## Formation energy, volume per atom, density and minimum direct gap for a set of crystals of two elements

Calculated with PBEsol in CP2K, the formation energy, volume per atom, density and minimum direct gap of 9 crystals of two elements are summarized in the following table.

| crystal | formation energy (eV/atom) | volume per atom (Å³) | density (g/cm³) | minimum direct gap (eV) |
|---|---|---|---|---|
| HfO2 (Pbca) | −3.729 | 11.189 | 10.4 | 3.956 |
| MgF2 (fluorite) | −3.385 | 10.092 | 3.4 | 6.828 |
| CeO2 (I4_1/amd) | −3.237 | 17.856 | 5.3 | 1.836 |
| GeO2 (P3_221) | −1.540 | 13.587 | 4.3 | 3.098 |
| Cs2O (Pnnm) | −0.964 | 33.072 | 4.7 | 1.121 |
| K3Bi (Fm-3m) | −0.372 | 39.882 | 3.4 | 0.247 |
| Ge3N4 (Fd-3m) | −0.107 | 10.322 | 6.3 | 1.818 |
| Si5Ge (P3m1) | 0.017 | 20.787 | 2.8 | 1.319 |
| SiGe2 (Imm2) | 0.030 | 22.539 | 4.3 | 0.823 |

Among the crystals listed, the highest formation energy is found for SiGe2, at 0.030 eV/atom, while HfO2 has the lowest, at −3.729 eV/atom. With few exceptions, the minimum direct gap is smaller where the formation energy is higher.

For Ge3N4 and Cs2O, the trend does not hold: the formation energy is −0.107 eV/atom for Ge3N4 and −0.964 eV/atom for Cs2O, whereas the minimum direct gap is 1.818 eV and 1.121 eV, respectively, so the minimum direct gap of Ge3N4 is larger. A mean formation energy of −0.400 eV/atom is found for the 4 crystals that contain germanium, and one of −2.337 eV/atom for all others.